Values of change in volume per atom and distance to the site's neighbours are given for 12 cobalt-doped crystals. All were calculated with PBEsol in Quantum ESPRESSO.

| crystal | crystal structure | defect | change in volume (%) | mean distance to neighbours (Å) |
|---|---|---|---|---|
| CrF3 | R-3c | Co-doped, cell of 32 atoms | -2.1 | 1.87 |
| Li2TaNbO6 | R3 | Co-doped, cell of 40 atoms | -0.2 | 2.11 |
| Al2CuO4 | spinel | Co-doped, cell of 28 atoms | 0.1 | 1.91 |
| Ga2Pt | antifluorite | Co-doped, cell of 24 atoms | -2.2 | 2.42 |
| MnAl6 | Cmcm | Co-doped, cell of 28 atoms | -0.6 | 2.53 |
| LiPd2Ge | Heusler | Co-doped, cell of 32 atoms | -1.1 | 2.51 |
| NaCrS2 | R-3m | Co-doped, cell of 28 atoms | -1.4 | 2.29 |
| MnN | zinc blende | Co-doped, cell of 32 atoms | 0.0 | 1.86 |
| PtP2 | Pa-3 | Co-doped, cell of 24 atoms | -2.1 | 2.25 |
| PdIrGe | P4/nmm | Co-doped, cell of 24 atoms | -0.4 | 2.45 |
| AlNi | CsCl type | Co-doped, cell of 32 atoms | -0.9 | 2.47 |
| Mo | bcc | Co-doped, cell of 32 atoms | -0.8 | 2.70 |

Co-doped Ga2Pt has the smallest change in volume per atom in the table, at -2.2 %. The largest change in volume per atom, 0.1 %, is found for Co-doped Al2CuO4. Between change in volume per atom and distance to the site's neighbours there is no evident correlation here.